## Computed minimum direct gaps for a set of crystals of space group R3m

Calculations with mBEEF in VASP provided the minimum direct gaps of 8 crystals of space group R3m, which are presented in the following table. The calculations were performed on structures that had been relaxed with r2SCAN beforehand. The mean atomic mass is determined by the formula of each crystal and is therefore independent of the calculations.

```
crystal     minimum direct gap (eV)  mean atomic mass (u)
In4CdP4Se                       1.0                    77
MgGaInO4                        3.0                    39
InGaZnO4                        1.9                    45
Zn5Cd2Te7                       1.3                   103
GaInCdO4                        1.3                    52
Zn5Cd2S7                        2.3                    55
Mg2Cd2TeS3                      1.0                    62
Zn2Cd2TeS3                      0.2                    72
```

For most pairs of crystals in the table, the one with the higher mean atomic mass has the smaller minimum direct gap. One departure from the trend concerns Zn5Cd2Te7 and Mg2Cd2TeS3. With 103 u against 62 u, Zn5Cd2Te7 has the higher mean atomic mass, but its minimum direct gap (1.3 eV) is larger than that of Mg2Cd2TeS3 (1.0 eV). MgGaInO4 shows the largest minimum direct gap in the set, 3.0 eV, while the smallest minimum direct gap, 0.2 eV, is found for Zn2Cd2TeS3. Taking separately the 3 crystals that contain tellurium, one finds a mean minimum direct gap of 0.8 eV for them and of 1.9 eV for the rest.

Whether all of these crystals can actually be made is not shown by calculations of this kind, and some of them exist only on paper.